Using CP2K at the PBE+D4 level, we obtain the densities for 12 crystals that contain gold. The table below summarizes them. The formula of each crystal fixes its mean atomic mass, so this column is not a computed result.

```
crystal,structure,density (g/cm³),mean atomic mass (u)
LiAuO2,C2/c,7.513,59
Cu2AuAsSeS3,Cm,5.896,72
SrAuSi3,I4mm,6.462,74
Cu2AuAsSe3S,Cm,6.355,83
Mg2AgAu,P4/mmm,8.226,88
Mg4AgAu3,Im-3m,9.335,100
ZnAu,R-3m,13.756,131
AuSe,wurtzite,9.153,138
AuSe,rock salt,11.439,138
AlAu2,P6_3/mmc,14.243,140
MgAuBi,P4/nmm,9.967,143
CuAu2,P6_3/mmc,16.219,152
```

CuAu2 shows the highest density in the table (16.219 g/cm³), while Cu2AuAsSeS3 shows the lowest (5.896 g/cm³). The table shows a general tendency for the mean atomic mass to rise as the density rises. One exception concerns LiAuO2 and Cu2AuAsSe3S: LiAuO2 has the higher density, 7.513 g/cm³ compared with 6.355 g/cm³, but its mean atomic mass, 59 u, is lower than the 83 u of Cu2AuAsSe3S. Cu2AuAsSe3S is less dense than LiAuO2 even though its atoms are heavier. The reason lies in the room they take up: the volume per atom is 21.817 Å³ for Cu2AuAsSe3S against 13.035 Å³ for LiAuO2, and density is mean atomic mass divided by volume per atom. A comparison of ZnAu with MgAuBi gives one more exception. The density is higher for ZnAu (13.756 g/cm³) than for MgAuBi (9.967 g/cm³), but the mean atomic mass is lower for ZnAu (131 u) than for MgAuBi (143 u). The lower density of MgAuBi compared with ZnAu comes from the space its atoms fill. With a volume per atom of 23.893 Å³ against 15.835 Å³, MgAuBi falls below ZnAu in density despite its heavier atoms. Mg4AgAu3 and AuSe (wurtzite) have nearly the same density, 9.335 g/cm³ and 9.153 g/cm³, yet their mean atomic mass differs clearly: 100 u against 138 u.